## Calculated volume per atom, transverse speed of sound and shear modulus of crystals that contain arsenic

The table lists the volume per atom, transverse speed of sound and shear modulus of 13 crystals that contain arsenic. All values were calculated with PET-OMat-S in UPET 0.3.1.

```
crystal	volume per atom (Å³)	transverse speed of sound (km/s)	shear modulus (GPa)
Ga2BiAs (P3m1)	28.7	1.7	18.38
AlGa10InSb8As4 (P1)	28.3	2.4	29.29
AlGaIn3As4P (Cm)	26.4	2.5	30.58
Ga3In3As5P (Pmm2)	26.1	2.4	30.28
AlGa5Sb2As4 (P1)	25.7	2.7	35.01
GaIn2AsP2 (Cm)	25.6	2.6	32.10
Al3Ga3BiAs5 (P3m1)	25.2	2.6	32.29
AlGa3In4As4P4 (P1)	25.0	2.7	34.24
Al2InAs2P (I-4m2)	24.4	3.0	35.00
NiSnAs2 (R3m)	23.4	1.6	14.84
Al2InAsP2 (Imm2)	23.4	3.2	38.17
AlSnAsSe (P4/mmm)	22.9	2.6	36.71
Al4As3P (Pmm2)	22.8	3.5	41.06
```

The transverse speed of sound is highest for Al4As3P, with 3.5 km/s. It is lowest for NiSnAs2, with 1.6 km/s. The table shows a link between the two properties. A higher shear modulus mostly comes with a higher transverse speed of sound. Compare AlSnAsSe with AlGa3In4As4P4. The shear modulus is higher for AlSnAsSe (36.71 GPa) than for AlGa3In4As4P4 (34.24 GPa). Still, the transverse speed of sound of AlSnAsSe is lower, at 2.6 km/s against 2.7 km/s.